The table below lists the mean nearest-neighbour distance, formation energy and density of 10 crystals that contain ruthenium. All values were calculated with PBE in CP2K.

```
crystal                mean nearest-neighbour distance (Å)  formation energy (eV/atom)  density (g/cm³)
Hf3Ru3BiAs2 (P3)                                     2.638                      -0.494           12.370
RhRu (R-3m)                                          2.705                       0.048           12.043
TaRuN2 (P-6)                                         2.049                      -0.365           11.612
NiPtRu2Si3Ge (Pm)                                    2.421                      -0.511            8.980
Ru2SiGe (P2_1)                                       2.432                      -0.398            8.909
Ru2W3Si10 (C2/m)                                     2.526                      -0.305            8.485
Ru4Si3Ge (R3)                                        2.418                      -0.499            8.479
NiRuSi (half-Heusler)                                2.391                       0.058            7.412
Ba2RuSnO6 (Fm-3m)                                    2.228                      -1.846            6.759
Sc4Al3Ru (Im-3m)                                     2.889                      -0.515            4.048
```

In this table, there is no clear relation between the mean nearest-neighbour distance and the density.